A table of band gaps for crystals that contain oxygen

Below are calculated values of the band gaps for 11 crystals that contain oxygen, obtained with rSCAN in VASP. Before the calculations, the structures were relaxed with a different method, PBEsol. The mean atomic mass needs no calculation, as it follows from the formula alone.

```
crystal,structure,band gap (eV),mean atomic mass (u)
Al2O3,R3m,4.92,20.39
NbNO,I4_1md,1.41,40.97
BaSnO3,cubic perovskite,1.49,60.81
SrMn2PbO6,Fm-3m,0.00,50.07
Cr2O3,R-3c,2.46,30.40
BaBiO3,P2_1/c,0.20,78.86
KLaZrBiO6,F-43m,0.00,57.42
HfSnNO,R3m,0.00,81.80
LaFeBiO,P4/nmm,0.00,104.93
NbPb2BiO6,P4/mmm,0.00,81.23
MgZnO2,P3m1,2.29,30.42
```

There is a general tendency for the band gap to be smaller where the mean atomic mass is higher. BaBiO3 and SrMn2PbO6 go against this tendency: with a mean atomic mass of 78.86 u, BaBiO3 exceeds SrMn2PbO6 (50.07 u) in this respect, yet its band gap, 0.20 eV, is larger than that of SrMn2PbO6, 0.00 eV. For the 4 crystals that contain bismuth, the mean band gap comes to 0.05 eV, and for the rest it comes to 1.80 eV.